Table of surface energy and mean nearest-neighbour distance for films with (11-20) faces

This entry covers 11 films with (11-20) faces. Their surface energy and mean nearest-neighbour distance were calculated with r2SCAN+SOC, using the unnamed code.

| crystal | crystal structure | film | surface energy (J/m²) | mean nearest-neighbour distance (Å) |
|---|---|---|---|---|
| V6Mo(11-20) | R-3 | 11.1 Å | 3.1 | 2.48 |
| MoP(11-20) | WC type | 4.9 Å | 2.3 | 2.40 |
| Zr2S(11-20) | CdI2 type | 7.0 Å | 1.7 | 2.53 |
| Si6GeC(11-20) | R3m | 5.5 Å | 1.3 | 2.16 |
| Mg2PtSn(11-20) | P6_3/mmc | 11.5 Å | 0.9 | 2.68 |
| BaAgP(11-20) | P6_3/mmc | 6.6 Å | 0.9 | 2.73 |
| SrAlGe(11-20) | P-6m2 | 12.9 Å | 0.8 | 2.78 |
| BaPdAs(11-20) | P-6m2 | 4.3 Å | 0.8 | 2.64 |
| AgPtBi2(11-20) | P-3m1 | 8.9 Å | 0.6 | 2.78 |
| KYF4(11-20) | R-3m | 10.1 Å | 0.5 | 2.26 |
| Ga4BSb2As3(11-20) | R3m | 4.0 Å | 0.5 | 2.34 |

Knowing the surface energy of a crystal in this table says little about its mean nearest-neighbour distance.